The elastic constant C11 and shear modulus given here for 12 crystals that contain iodine are calculated values, obtained with PET-MAD-S 1.6 in UPET 0.3.1.

```
crystal	structure	C11 (GPa)	shear modulus (GPa)
K2AgI3	P-3m1	21	5.0
Rb2SI3Br3	R3m	23	7.1
V2Se8I	I422	27	8.2
Nb2Se8I	I422	25	8.5
Cs2LiInI6	P4/mmm	36	8.6
TlI	CsCl type	35	8.8
RbSr2AsI2	P-6m2	32	9.8
Sn2SbI	P4/mmm	51	10.0
Cs2TiWI6	P-3m1	24	10.8
Tl2IBr	P4/mmm	42	12.6
LiI	rock salt	38	15.1
MgScS2I	I-4m2	65	17.4
```

A higher shear modulus is in general accompanied by a higher elastic constant C11. An exception is formed by Cs2TiWI6 and Cs2LiInI6: Cs2TiWI6 has the higher shear modulus (10.8 GPa against 8.6 GPa), yet its elastic constant C11 is lower (24 GPa against 36 GPa).